The surface energy and mean nearest-neighbour distance of films with (110) faces

Below, the surface energy and mean nearest-neighbour distance of 7 films with (110) faces are shown. These values were obtained from SevenNet-l3i5 calculations in SevenNet.

```
crystal,crystal structure,film,surface energy (J/m²),mean nearest-neighbour distance (Å)
Ta2NbRu3(110),P4/mmm,4.3 Å,1.8,2.51
CoSi2(110),fluorite,3.8 Å,1.7,2.24
ScNiSb(110),half-Heusler,10.7 Å,1.2,2.62
ScAlN2(110),P4/mmm,8.6 Å,0.8,2.08
AlSb(110),zinc blende,13.2 Å,0.5,2.67
InAs(110),zinc blende,6.4 Å,0.4,2.68
Sr(110),bcc,16.5 Å,0.1,3.98
```

In most cases, a higher surface energy goes with a smaller mean nearest-neighbour distance. Exceptions may occur. One exception is Ta2NbRu3(110) compared with ScAlN2(110): Ta2NbRu3(110) has the higher surface energy of the two (1.8 J/m² against 0.8 J/m²), yet its mean nearest-neighbour distance is larger (2.51 Å against 2.08 Å).